### Calculated gap between filled and empty levels and maximum atomic spin moment of point defects in crystals that contain oxygen

For 21 point defects in crystals that contain oxygen, the table gives the gap between filled and empty levels and maximum atomic spin moment, as calculated with mBJ in VASP 6.6.1. The crystal structures were relaxed beforehand with PBEsol.

```
crystal     crystal structure                               defect  gap between filled and empty levels (eV)  max. spin moment of an atom (μB)
Si2N2O                 Cmc2_1            C-doped, cell of 30 atoms                                      3.75                             0.424
HfO2                   P2_1/c                              12.5% N                                      3.18                             0.562
YTaO4                    P2_1            N-doped, cell of 24 atoms                                      3.00                             0.563
MgSiO3                   C2/m                               25% Al                                      2.07                             0.642
NaLiNb2O6                  R3                              16.7% N                                      1.58                             0.588
LaYNb2O8                   C2                              12.5% P                                      1.56                             0.341
LuAl3O6                    R3         Lu vacancy, cell of 39 atoms                                      1.53                             0.704
Mg2ZnO3                  C2/m           Au-doped, cell of 36 atoms                                      1.39                             0.512
MgZnCd2O4                  Pm                             6.25% As                                      1.16                             0.399
RbCuO                  I4/mmm                                25% N                                      1.12                             0.468
Li2Cr3TeO8               R-3m           In-doped, cell of 28 atoms                                      0.71                             2.702
ScAlBi2O6                 R-3           Pb-doped, cell of 40 atoms                                      0.67                             0.211
AlGaO3                    R32                             12.5% Ge                                      0.66                             0.459
ZrHf3O8                 I-42m    Li interstitial, cell of 25 atoms                                      0.51                             0.266
SrTiO3       cubic perovskite                               25% In                                      0.00                             0.132
NiO                      R-3m           Cr-doped, cell of 28 atoms                                      0.00                             3.190
K3BiO3                  P2_13           Cd-doped, cell of 28 atoms                                      0.00                             0.352
MgGaInO4                  R3m                                25% N                                      0.00                             0.786
TiMnO3                    R-3  Ti-on-Mn antisite, cell of 40 atoms                                      0.00                             4.415
GePbB2O6                  R-3           Zn-doped, cell of 40 atoms                                      0.00                             0.197
Li2ZrTeO6                  R3  Zr-on-Te antisite, cell of 40 atoms                                      0.00                             0.529
```

Maximum atomic spin moment: maximum 4.415 μB (the Ti-on-Mn antisite in TiMnO3), minimum 0.132 μB (SrTiO3 with 25% In). No clear link between gap between filled and empty levels and maximum atomic spin moment is visible here.